Consider the 12 films that contain aluminium in the table below, whose work function and surface energy have been obtained from PBEsol calculations run in VASP 6.6.1.

```
crystal,crystal structure,film,work function (eV),surface energy (J/m²)
AlSb(010),Cm,6.4 Å,4.05,0.5
Al3Ag(11-20),P-6m2,13.0 Å,4.29,1.1
Al2CuRh(110),P4/mmm,8.4 Å,4.76,1.6
ScAl2In3N6(010),C2/m,9.4 Å,4.79,2.2
Al4Cu(110),I4/mmm,6.0 Å,4.53,1.2
Al2Ni(11-20),P-3m1,11.1 Å,4.32,1.6
Al4RuOs(100),C2/m,8.4 Å,3.11,2.0
AlCo2(11-20),P-3m1,4.0 Å,4.63,2.3
MgAl7(11-20),R-3m,5.8 Å,4.12,1.0
Al3NiCu(11-20),P-3m1,4.1 Å,4.64,1.6
Al3CoNi2(110),P4/mmm,4.0 Å,4.77,2.1
AlIr(110),CsCl type,4.2 Å,5.09,2.4
```

The work function ranges from 3.11 eV for Al4RuOs(100) up to 5.09 eV for AlIr(110). The work function and the surface energy tend to rise together: where the work function is larger, the surface energy is usually higher too. One exception is Al4Cu(110) compared with Al4RuOs(100). Its work function of 4.53 eV exceeds the 3.11 eV of Al4RuOs(100), while its surface energy of 1.2 J/m² is lower than the 2.0 J/m² of Al4RuOs(100). Once more the tendency fails for Al2CuRh(110) and AlCo2(11-20). Of the two, Al2CuRh(110) shows the larger work function, 4.76 eV against 4.63 eV, but Al2CuRh(110)'s surface energy of 1.6 J/m² is lower than the value of 2.3 J/m² obtained for AlCo2(11-20).